### Density and volume per atom of crystals of two elements

This table reports calculated density and volume per atom for 19 crystals of two elements. The calculations used vdW-DF in SIESTA 5.4.2. The mean atomic mass is not a result of the calculations but follows directly from the chemical formula.

| crystal | structure | mean atomic mass (u) | density (g/cm³) | volume per atom (Å³) |
|---|---|---|---|---|
| Ta2S5 | Cmmm | 74.60 | 4.8 | 25.81 |
| LaAu | Cmcm | 167.94 | 9.5 | 29.22 |
| RuB2 | Pmmn | 40.90 | 7.2 | 9.39 |
| WN | wurtzite | 98.92 | 13.4 | 12.23 |
| IrMo | Pmma | 144.09 | 15.5 | 15.42 |
| Ta2Se5 | Cmmm | 108.11 | 5.9 | 30.54 |
| PbF2 | fluorite | 81.73 | 7.2 | 18.75 |
| Nb3Te4 | P6_3/m | 112.73 | 6.7 | 27.98 |
| NbRe | Cmme | 139.56 | 13.7 | 16.88 |
| NbO2 | rutile | 41.63 | 5.6 | 12.32 |
| NbW | Cmme | 138.37 | 13.1 | 17.48 |
| MgO | rock salt | 20.15 | 3.4 | 9.98 |
| HgBr2 | R-3m | 120.13 | 6.4 | 31.24 |
| TiO2 | I4_1/amd | 26.62 | 3.7 | 12.00 |
| ZnO | zinc blende | 40.69 | 5.3 | 12.87 |
| ReO2 | rutile | 72.74 | 10.7 | 11.25 |
| Ir5Sn7 | I4mm | 149.34 | 11.4 | 21.81 |
| Mg2C3 | Pnnm | 16.93 | 2.1 | 13.24 |
| MnZn3 | P6_3/mmc | 62.77 | 7.1 | 14.68 |

The smallest volume per atom in the table is that of RuB2 (9.39 Å³), and the largest volume per atom is that of HgBr2 (31.24 Å³). In most cases, the volume per atom is larger where the mean atomic mass is higher. Comparing IrMo with Ta2S5 gives a counterexample. The mean atomic mass of IrMo (144.09 u) exceeds that of Ta2S5 (74.60 u), while the volume per atom of IrMo (15.42 Å³) is smaller than that of Ta2S5 (25.81 Å³).